## Calculated maximum shift of a host atom, outward shift of the neighbours and maximum gap near the Fermi level for point defects in crystals that contain scandium

Below you will find 16 point defects in crystals that contain scandium with their maximum shift of a host atom, outward shift of the neighbours and maximum gap near the Fermi level, all of them computed with r2SCAN in the unnamed plane-wave code.

```
crystal    crystal structure                                               defect  max. shift of a host atom (Å)  mean outward shift of neighbours (Å)  max. gap near the Fermi level (eV)
Sc3AlGaN5                 Cm  N vacancy (next to 1 Al and 5 Sc), cell of 29 atoms                           0.10                                  0.07                                0.44
Sc2InN3                P-3m1    In-on-Sc antisite (site 3 of 3), cell of 48 atoms                           0.05                                  0.04                                1.16
SrSc2O4                 Cmcm           O vacancy (next to 4 Sc), cell of 41 atoms                           0.06                                  0.06                                2.36
ScGaO3                    Cm  O vacancy (next to 1 Ga and 3 Sc), cell of 29 atoms                           0.24                                 -0.04                                2.36
Sc3GaO6                  R-3           Sc vacancy (site 1 of 2), cell of 39 atoms                           0.29                                  0.10                                4.40
ScAlN2                Pna2_1            N vacancy (site 2 of 2), cell of 31 atoms                           0.12                                  0.01                                1.33
LuScSi2O7                 C2            O vacancy (site 2 of 4), cell of 32 atoms                           0.18                                 -0.18                                3.23
ScPdSb          half-Heusler                         Sc vacancy, cell of 23 atoms                           0.05                                  0.05                                0.45
ScAlBi2O6                 R3                         Al vacancy, cell of 39 atoms                           0.50                                  0.26                                2.38
YSc4N5                  C2/m   N vacancy (next to 4 Sc and 2 Y), cell of 49 atoms                           0.11                                  0.08                                0.67
ScZn3GaO6                R3m    Ga-on-Zn antisite (site 3 of 3), cell of 33 atoms                           0.11                                 -0.10                                1.95
ScInCdO4                 R3m                         Cd vacancy, cell of 48 atoms                           0.10                                  0.01                                1.54
ScAlCu2O4              P-3m1  O vacancy (next to 3 Al and 1 Cu), cell of 31 atoms                           0.39                                 -0.09                                2.07
Sc2GaInO6                 R3                  In-on-Ga antisite, cell of 40 atoms                           0.15                                  0.12                                3.95
ScAlIn3N5                R3m            N vacancy (site 2 of 5), cell of 29 atoms                           0.13                                 -0.11                                1.13
Sc2O3                   Ia-3           Sc vacancy (site 1 of 2), cell of 39 atoms                           0.22                                  0.16                                3.76
```

On the whole, the maximum gap near the Fermi level tends to be larger where the maximum shift of a host atom is larger. Compare the N vacancy in ScAlIn3N5 and the O vacancy in SrSc2O4: the maximum shift of a host atom is larger for the N vacancy in ScAlIn3N5 (0.13 Å, against 0.06 Å), but the maximum gap near the Fermi level is smaller (1.13 eV, against 2.36 eV). The same happens with the O vacancy in ScAlCu2O4 and the In-on-Ga antisite in Sc2GaInO6. Although the O vacancy in ScAlCu2O4 has a larger maximum shift of a host atom than the In-on-Ga antisite in Sc2GaInO6 (0.39 Å versus 0.15 Å), it has a maximum gap near the Fermi level of 2.07 eV, which is smaller than the 3.95 eV found for the In-on-Ga antisite in Sc2GaInO6. Of all the crystals here, the Sc vacancy in Sc3GaO6 has the largest maximum gap near the Fermi level (4.40 eV), while the N vacancy in Sc3AlGaN5 has the smallest (0.44 eV). If you separate the 10 crystals that contain oxygen from the others, the mean maximum gap near the Fermi level comes to 2.80 eV for them and 0.86 eV for the rest.